For 8 crystals that contain aluminium, the mean nearest-neighbour distances given below were obtained from PBEsol calculations performed in VASP 6.6.1. The mean atomic mass follows from the formula alone and was not calculated.

| crystal | structure | mean nearest-neighbour distance (Å) | mean atomic mass (u) |
|---|---|---|---|
| Al4GaInP6 | C222 | 2.38 | 39.9 |
| Al5B2P7 | Imm2 | 2.18 | 26.7 |
| Al5SbAs5P | Cm | 2.45 | 55.2 |
| AlGaIn2Te4 | I422 | 2.97 | 104.6 |
| AlCo3 | Pmmn | 2.45 | 50.9 |
| AlAuTeSe | R3m | 2.48 | 107.6 |
| Al8CuPtIr2 | C222 | 2.58 | 71.6 |
| Al4GaInN6 | Cm | 1.91 | 31.4 |

The smallest mean nearest-neighbour distance in the table is that of Al4GaInN6 (1.91 Å), and the largest mean nearest-neighbour distance is that of AlGaIn2Te4 (2.97 Å). For the majority of entries, a higher mean atomic mass is accompanied by a larger mean nearest-neighbour distance. AlAuTeSe and AlGaIn2Te4 run counter to this trend. The mean atomic mass is 107.6 u for AlAuTeSe and 104.6 u for AlGaIn2Te4, whereas the mean nearest-neighbour distance is 2.48 Å and 2.97 Å, so that the mean nearest-neighbour distance of AlAuTeSe is smaller despite its higher mean atomic mass.